Computed surface energy and minimum direct gap of selected films with (001) faces

Calculations with PBEsol in Quantum ESPRESSO provided the surface energy and minimum direct gap of the 11 films with (001) faces in the table.

| crystal | crystal structure | film | surface energy (J/m²) | minimum direct gap (eV) |
|---|---|---|---|---|
| Sc3Al2N5(001) | Immm | 15.2 Å | 2.77 | 0.581 |
| PbSe(001) | rock salt | 18.3 Å | 0.25 | 0.674 |
| Na2CdSnS4(001) | I-42m | 13.1 Å | 0.74 | 0.716 |
| ZrNF(001) | P2_1/c | 5.3 Å | 2.08 | 1.418 |
| AgCl(001) | rock salt | 5.4 Å | 0.18 | 2.146 |
| Y2O3(001) | P-42_1c | 11.7 Å | 1.31 | 2.602 |
| HfTiO4(001) | C2/m | 21.7 Å | 0.95 | 3.180 |
| TiGe2O6(001) | C2 | 17.3 Å | 0.51 | 3.996 |
| KCl(001) | rock salt | 9.3 Å | 0.13 | 5.011 |
| NaBH4(001) | P4_2/nmc | 5.8 Å | 0.16 | 5.811 |
| LiCl(001) | rock salt | 10.2 Å | 0.17 | 5.965 |

In general, the minimum direct gap is smaller where the surface energy is higher. Compared with PbSe(001), Y2O3(001) has a higher surface energy (1.31 J/m² against 0.25 J/m²) and nevertheless a larger minimum direct gap (2.602 eV against 0.674 eV).